Calculations with LDA (VWN) in FLEUR give the band gaps for the 8 crystals of space group P3m1 in the table below. The crystal structures used here had been relaxed beforehand with PBEsol. The mean atomic mass is not a result of the calculations. It follows directly from the formula of each crystal.

```
crystal	band gap (eV)	mean atomic mass (u)
MgZnHgTe3	0.0	112
InCoAgPd3	0.0	100
ZrWN	0.0	96
CuAgRu	0.0	91
MgZnTe2	1.1	86
MgCdHgS3	0.6	72
AlInAsP	1.0	62
YGaN2	0.9	47
```

If we compare two crystals, the one with the higher mean atomic mass will in most cases have the smaller band gap. MgZnTe2 and YGaN2 go against this. Although MgZnTe2 has the higher mean atomic mass of the two (86 u and 47 u), its band gap of 1.1 eV is larger than the 0.9 eV of YGaN2.